### Computed maximum shift of a host atom, outward shift of the neighbours and defect formation energy across point defects in crystals that contain niobium

Calculations with MACE-MPA-0 in MACE gave the maximum shift of a host atom, outward shift of the neighbours and defect formation energy of 10 point defects in crystals that contain niobium, which are listed here.

```
crystal,crystal structure,defect,max. shift of a host atom (Å),mean outward shift of neighbours (Å),defect formation energy (eV)
TaNb3Sb4,Pmm2,"Sb vacancy (site 4 of 4), cell of 31 atoms",0.61,-0.46,2.83
TaNb3O8,Cmmm,"O vacancy (site 1 of 3), cell of 23 atoms",0.45,-0.36,5.33
ZrHf2NbO8,Amm2,"O vacancy (site 2 of 6), cell of 23 atoms",0.33,-0.32,5.40
TaNbO5,Cm,"Ta vacancy, cell of 27 atoms",1.32,-0.10,13.05
ZrNbO4,P-4m2,"O vacancy (next to 2 Zr), cell of 23 atoms",0.10,-0.05,5.34
ZrNbC2,R-3m,"Nb-on-Zr antisite, cell of 28 atoms",0.04,-0.04,0.75
Ta2NbN3,P-6,"Ta-on-Nb antisite, cell of 36 atoms",0.02,-0.02,-0.17
Nb4AsP3,C2,"As-on-Nb antisite (site 2 of 3), cell of 32 atoms",0.17,0.05,3.09
Ta3NbSiC3,Immm,"C vacancy (next to 2 Nb and 4 Ta), cell of 31 atoms",0.11,0.05,0.76
Sr2TiNbO6,P4/mmm,"O vacancy (next to 2 Ti), cell of 29 atoms",0.24,0.09,5.70
```

In most cases, a larger maximum shift of a host atom goes with a higher defect formation energy. The tendency does not hold for the Sb vacancy in TaNb3Sb4 and the O vacancy in ZrNbO4. Although the Sb vacancy in TaNb3Sb4 has the larger maximum shift of a host atom, 0.61 Å compared with 0.10 Å, its defect formation energy of 2.83 eV is lower than the 5.34 eV of the O vacancy in ZrNbO4. One more deviation occurs between the O vacancy in TaNb3O8 and the O vacancy in Sr2TiNbO6. Despite the larger maximum shift of a host atom of the O vacancy in TaNb3O8 (0.45 Å, compared with 0.24 Å for the O vacancy in Sr2TiNbO6), its defect formation energy is lower: 5.33 eV against 5.70 eV. The Ta vacancy in TaNbO5 shows the highest defect formation energy, 13.05 eV, while the Ta-on-Nb antisite in Ta2NbN3 shows the lowest defect formation energy, -0.17 eV. The defects considered are neutral. Their energies are given relative to the pure elements as the source and sink of atoms.